Calculated density of states near the Fermi level, density and mean nearest-neighbour distance of crystals of two elements

Using VASP at the r2SCAN+D3(BJ) level, we obtain the density of states near the Fermi level, density and mean nearest-neighbour distance of 20 crystals of two elements, listed in the table. The formula fixes the mean atomic mass, so this column is not a calculated result.

```
crystal,mean atomic mass (u),DOS within 0.2 eV of the Fermi level (states/eV per atom),density (g/cm³),mean nearest-neighbour distance (Å)
Ge3Sn (R3m),84.15,0.032,5.5,2.50
GdP (rock salt),94.11,0.063,6.7,2.85
SbAs (R3m),98.34,0.064,6.4,2.72
HfTe2 (R-3m),144.56,0.168,7.6,2.88
Sn5C3 (P-43m),78.70,0.169,6.5,2.33
SrGa4 (I4/mmm),73.30,0.177,5.9,2.71
SrAl4 (I4/mmm),39.11,0.221,3.0,2.78
AuSb2 (fluorite),146.83,0.339,9.3,2.94
HgS (rock salt),116.33,0.429,9.3,2.75
BaAs2 (P6/mmm),95.72,0.453,5.6,2.95
TiSe2 (R3m),68.60,0.506,5.2,2.57
MoO2 (P-3m1),42.65,0.529,6.1,2.04
Ba2N (R-3m),96.22,0.530,4.6,2.74
BaSb2 (P6/mmm),126.95,0.546,5.8,3.25
NbS2 (CdI2 type),52.34,0.598,4.5,2.47
CuO2 (I4_1/amd),31.85,0.742,5.1,1.85
TaSe2 (R3m),112.96,0.748,8.5,2.59
La3Tl (Cu3Au type),155.28,1.381,8.1,3.55
La3Pb (Cu3Au type),155.98,1.385,8.1,3.56
KN3 (I4/mcm),20.28,1.787,1.3,1.73
```

We find no clear connection between the density and the density of states near the Fermi level here. The density of states near the Fermi level spans from 0.032 states/eV per atom for Ge3Sn to 1.787 states/eV per atom for KN3.